Table of lattice parameter a and minimum optical phonon frequency, crystals of space group P3m1 that contain phosphorus

The table lists lattice parameter a and minimum optical phonon frequency for 7 crystals of space group P3m1 that contain phosphorus, calculated with PET-OMAD-S in UPET 0.3.1.

<table>
<tr><th>crystal</th><th>a (Å)</th><th>min. optical phonon at Γ (cm⁻¹)</th></tr>
<tr><td>GaIn2Sb2P</td><td>4.351</td><td>34.6</td></tr>
<tr><td>Al2In2Sb3P</td><td>4.350</td><td>33.2</td></tr>
<tr><td>In2AuP3</td><td>4.057</td><td>37.0</td></tr>
<tr><td>ScAlP2</td><td>3.991</td><td>63.0</td></tr>
<tr><td>Mg2CuAsP</td><td>3.958</td><td>110.8</td></tr>
<tr><td>PdPtSbP</td><td>3.841</td><td>54.7</td></tr>
<tr><td>ScGa2B3P6</td><td>3.423</td><td>−55.2</td></tr>
</table>

Mg2CuAsP has the highest minimum optical phonon frequency, 110.8 cm⁻¹. ScGa2B3P6 has the lowest, −55.2 cm⁻¹. In this set, minimum optical phonon frequency does not follow lattice parameter a in any clear way.

In the phonon frequency table, a negative value marks an imaginary frequency, so the structure is not stable as given.